## Values of work function, surface energy, density of states near the Fermi level and maximum atomic spin moment in films that contain nickel

The following table gives calculated work function, surface energy, density of states near the Fermi level and maximum atomic spin moment for 11 films that contain nickel. The calculations used PBEsol as implemented in VASP.

| crystal | crystal structure | film | work function (eV) | surface energy (J/m²) | DOS within 0.2 eV of the Fermi level (states/eV per atom) | max. spin moment of an atom (μB) |
|---|---|---|---|---|---|---|
| CoNiRu(010) | Pmm2 | 8.9 Å | 4.885 | 3.011 | 1.493 | 1.62 |
| FeNi3B4(010) | Amm2 | 5.7 Å | 4.985 | 2.953 | 0.503 | 1.57 |
| CrNi3(100) | I4/mmm | 6.9 Å | 4.769 | 2.814 | 1.270 | 2.85 |
| Fe3Ni2Pt(100) | Cmmm | 5.4 Å | 4.885 | 2.639 | 1.006 | 3.03 |
| FeNi(11-20) | WC type | 6.2 Å | 4.370 | 2.617 | 1.052 | 2.96 |
| CoNi2Pt3(110) | P4/mmm | 7.5 Å | 5.333 | 2.449 | 1.401 | 1.98 |
| Mn2CoNiP2(100) | Pmn2_1 | 5.1 Å | 4.663 | 2.296 | 0.726 | 3.19 |
| Ni2Pd(11-20) | P-3m1 | 6.5 Å | 4.673 | 2.151 | 1.766 | 0.81 |
| NiPd(110) | P4/mmm | 11.3 Å | 5.089 | 2.075 | 1.602 | 0.87 |
| Ni3Pd2(001) | Immm | 6.6 Å | 4.705 | 1.936 | 1.731 | 0.80 |
| MnNi2Ge(110) | Heusler | 6.1 Å | 4.660 | 1.609 | 0.584 | 3.74 |

Of all entries, the highest density of states near the Fermi level belongs to Ni2Pd(11-20) (1.766 states/eV per atom) and the lowest density of states near the Fermi level to FeNi3B4(010) (0.503 states/eV per atom). As the density of states near the Fermi level increases, the maximum atomic spin moment tends to decrease. FeNi(11-20) has a higher density of states near the Fermi level than FeNi3B4(010) (1.052 states/eV per atom against 0.503 states/eV per atom), yet its maximum atomic spin moment is larger, at 2.96 μB against 1.57 μB. The mean density of states near the Fermi level is 1.700 states/eV per atom for the 3 crystals that contain palladium and 1.004 states/eV per atom for all other crystals in the table.